**Data on films with (10-10) faces: minimum direct gap and electron affinity**

Calculations with PBEsol in GPAW 26.7.0 gave the minimum direct gap and electron affinity listed here for 9 films with (10-10) faces.

| crystal | crystal structure | film | minimum direct gap (eV) | electron affinity (eV) |
|---|---|---|---|---|
| RhAgO2(10-10) | P6_3/mmc | 7.9 Å | 0.35 | 4.584 |
| In3Sb2As(10-10) | – | 12 Å, As at the surface | 0.51 | 4.307 |
| InSb(10-10) | wurtzite | 12.0 Å | 0.57 | 3.995 |
| SiGe(10-10) | wurtzite | 10.2 Å, H-capped | 0.74 | 3.643 |
| Li3P(10-10) | P6_3/mmc | 3.6 Å | 0.87 | 2.203 |
| CdSe(10-10) | wurtzite | 3.7 Å | 1.71 | 3.895 |
| MgZnCdTe3(10-10) | P6_3mc | 3.9 Å | 2.02 | 3.382 |
| SiO2(10-10) | P3_121 | 10.0 Å | 3.88 | 3.971 |
| LiBr(10-10) | wurtzite | 14.3 Å | 4.82 | 2.256 |

At 4.584 eV, the electron affinity of RhAgO2(10-10) is the largest in the table. The smallest is that of Li3P(10-10), at 2.203 eV. Where the minimum direct gap is larger, the electron affinity is mostly smaller. Compare SiO2(10-10) and Li3P(10-10): the minimum direct gap is 3.88 eV for SiO2(10-10) and 0.87 eV for Li3P(10-10), while the electron affinity is 3.971 eV and 2.203 eV. So the crystal with the larger minimum direct gap here has the larger electron affinity.